Results for crystals that contain iridium: formation energy, mean nearest-neighbour distance and net spin moment per atom

We calculated the formation energy, mean nearest-neighbour distance and net spin moment per atom of 13 crystals that contain iridium with PBE, running VASP, and the values are set out in the table below.

| crystal | structure | formation energy (eV/atom) | mean nearest-neighbour distance (Å) | net moment per atom (μB) |
|---|---|---|---|---|
| Co2Ir2C | P4/mmm | 0.37 | 2.11 | 0.86 |
| Mn3IrP | P-4m2 | 0.15 | 2.34 | 0.00 |
| Co7Ir3 | P3m1 | 0.05 | 2.52 | 1.27 |
| Co4Ir | C2/m | 0.05 | 2.48 | 1.35 |
| Ni2Cu3PtIr3 | P31m | 0.04 | 2.60 | 0.24 |
| Mn3IrC | P-4m2 | -0.11 | 2.07 | 0.00 |
| VFeIrGe | F-43m | -0.22 | 2.59 | 0.48 |
| MnIrBi2O6 | P4mm | -0.99 | 2.09 | 0.43 |
| Cs2IrI3Cl3 | R3m | -1.04 | 2.81 | 0.11 |
| Na4IrO4 | I4/m | -1.28 | 2.10 | 0.33 |
| Ca2Ir2SO5 | Cm | -1.47 | 2.14 | 0.18 |
| Ba2MgIrO6 | Fm-3m | -2.05 | 2.17 | 0.27 |
| Sr2MgIrO6 | Fm-3m | -2.07 | 2.13 | 0.18 |

No clear relation between the mean nearest-neighbour distance and the formation energy appeared in this table. A similar mean nearest-neighbour distance did not mean a similar formation energy. The crystals Co2Ir2C and Sr2MgIrO6 had a mean nearest-neighbour distance of 2.11 Å and 2.13 Å, but a formation energy of 0.37 eV/atom and -2.07 eV/atom. The values of the mean nearest-neighbour distance spanned the range between Mn3IrC, with 2.07 Å, and Cs2IrI3Cl3, with 2.81 Å.